# Calculated mean nearest-neighbour distance, surface energy and work function for films with (001) faces that contain nitrogen

This brief covers 7 films with (001) faces that contain nitrogen. The mean nearest-neighbour distance, surface energy and work function in the table come from my rev-vdW-DF2 calculations in CP2K.

```
crystal       crystal structure    film  mean nearest-neighbour distance (Å)  surface energy (J/m²)  work function (eV)
ScN(001)              rock salt  13.6 Å                                2.209                    1.5               3.820
ZrHfN2(001)            I4_1/amd   6.8 Å                                2.207                    1.9               2.607
Zr2HfN3(001)             I4/mmm  13.7 Å                                2.230                    1.9               2.328
ZrN(001)              rock salt   4.6 Å                                2.232                    1.8               2.854
Zr2N(001)                rutile   4.9 Å                                2.134                    2.3               3.518
ZrTi2N3(001)               Immm   9.3 Å                                2.104                    3.1               3.651
HfTiN2(001)                Pmmn  12.5 Å                                2.132                    3.2               3.725
```

Crystals with a larger mean nearest-neighbour distance mostly have a lower surface energy, though not in every case. Compare Zr2HfN3(001) with ScN(001): Zr2HfN3(001) has the larger mean nearest-neighbour distance (2.230 Å versus 2.209 Å), but a surface energy (1.9 J/m²) that is higher than that of ScN(001) (1.5 J/m²). The surface energy is highest for HfTiN2(001) and lowest for ScN(001), at 3.2 J/m² and 1.5 J/m² respectively.